The table below lists the outward shift of the neighbours and maximum shift of a host atom of 9 point defects in crystals that contain vanadium, all of which were calculated with r2SCAN in VASP 6.6.1.

| crystal | crystal structure | defect | mean outward shift of neighbours (Å) | max. shift of a host atom (Å) |
|---|---|---|---|---|
| HfV2 | cubic Laves | V-on-Hf antisite, cell of 24 atoms | -0.1 | 0.10 |
| Ti5V3Si8 | Cmmm | Ti vacancy (site 1 of 3), cell of 31 atoms | 0.0 | 0.13 |
| TaVC2 | R-3m | V vacancy, cell of 27 atoms | 0.1 | 0.11 |
| Li6VCl8 | Fm-3m | Li vacancy, cell of 29 atoms | 0.1 | 0.12 |
| HfVO4 | Pmn2_1 | Hf-on-V antisite, cell of 24 atoms | 0.1 | 0.18 |
| Ti2Ta2NbVC6 | Amm2 | C vacancy (site 2 of 6), cell of 23 atoms | 0.1 | 0.15 |
| ZrV2 | cubic Laves | Zr-on-V antisite, cell of 24 atoms | 0.2 | 0.17 |
| ZrVF6 | Fm-3m | Zr vacancy, cell of 31 atoms | 0.3 | 0.29 |
| VSiC2 | P3m1 | Si-on-C antisite (next to 4 V), cell of 32 atoms | 0.3 | 0.70 |

Crystals with a larger maximum shift of a host atom tend to have a larger outward shift of the neighbours as well, although this is a general tendency and not a strict rule. The Ti vacancy in Ti5V3Si8 does not follow this trend, however: its maximum shift of a host atom is larger than that of the V vacancy in TaVC2 (0.13 Å against 0.11 Å), yet its outward shift of the neighbours, 0.0 Å, is smaller than the 0.1 Å of the V vacancy in TaVC2. The two ends of the range of maximum shift of a host atom are the Si-on-C antisite in VSiC2, with the largest maximum shift of a host atom of 0.70 Å, and the V-on-Hf antisite in HfV2, with the smallest maximum shift of a host atom of 0.10 Å.